For 13 crystals of three elements, the volume per atom, bulk modulus and Young's modulus were calculated with MACE at the MACE-MPA-0+D3(BJ) level. The results are given in the table.

| crystal | structure | volume per atom (Å³) | bulk modulus (GPa) | Young's modulus (GPa) |
|---|---|---|---|---|
| BeHg4Te5 | Imm2 | 32.2 | 43 | 38.6 |
| La2I3Cl3 | Amm2 | 31.8 | 25 | 36.5 |
| ZrHfCl8 | P-1 | 28.1 | 14 | 18.6 |
| ZrTiCl8 | P2 | 27.1 | 15 | 19.6 |
| Sn3Se5S | Cm | 25.1 | 28 | 43.2 |
| Zr2SeS3 | Cm | 22.7 | 40 | 58.3 |
| ScInN2 | R3m | 15.0 | 128 | 115.6 |
| LuGa3O6 | Cm | 11.8 | 138 | 149.7 |
| CaMgO4 | P2_1/c | 11.3 | 115 | 109.7 |
| Zr3HfO8 | R-3m | 11.1 | 245 | 242.7 |
| HfGeO4 | P2_12_12 | 10.7 | 189 | 207.4 |
| B6PN5 | P-6m2 | 9.8 | 156 | 162.5 |
| TiSiO4 | Pmmm | 9.2 | 242 | 366.4 |

The volume per atom ranges from 9.2 Å³ for TiSiO4 to 32.2 Å³ for BeHg4Te5. Crystals with a higher Young's modulus tend to have a smaller volume per atom.

Not every pair fits. For BeHg4Te5 the Young's modulus is 38.6 GPa and the volume per atom is 32.2 Å³. For ZrHfCl8 they are 18.6 GPa and 28.1 Å³. The volume per atom of BeHg4Te5 is larger, although its Young's modulus is higher. The 5 crystals that contain oxygen have a mean volume per atom of 10.8 Å³, while the mean for the others is 24.0 Å³.